For 11 crystals of space group I4/mmm, the table gives the basal-plane Drude plasma energy, c-axis product of resistivity and mean free path and density as we calculate them with PBEsol, using VASP.

| crystal | basal-plane Drude plasma energy (eV) | c-axis product of resistivity and mean free path (×10⁻¹⁶ Ω m²) | density (g/cm³) |
|---|---|---|---|
| TiRu3 | 6.300 | 6.32 | 10.557 |
| TiNb2N3 | 9.543 | 6.72 | 7.534 |
| YFe2Si2 | 3.395 | 8.07 | 5.888 |
| NiCu2 | 6.473 | 8.40 | 9.383 |
| Ag3Pd | 7.141 | 9.28 | 11.139 |
| YPd2B2C | 4.927 | 9.69 | 7.489 |
| ZrV2Si2 | 3.854 | 13.86 | 5.543 |
| ZrHf2CN2 | 7.296 | 19.03 | 11.455 |
| TiGe2 | 5.899 | 22.97 | 6.393 |
| MgZr3 | 2.583 | 29.84 | 5.713 |
| BaIn4 | 4.102 | 52.83 | 6.769 |

The basal-plane Drude plasma energy tends to rise with the density: where the density is higher, the basal-plane Drude plasma energy is mostly higher too. TiRu3 and TiNb2N3 go against this tendency. The density of TiRu3 is higher (10.557 g/cm³ against 7.534 g/cm³), yet its basal-plane Drude plasma energy is lower (6.300 eV against 9.543 eV). ZrHf2CN2 has the highest density in the table, 11.455 g/cm³, and ZrV2Si2 has the lowest density, 5.543 g/cm³.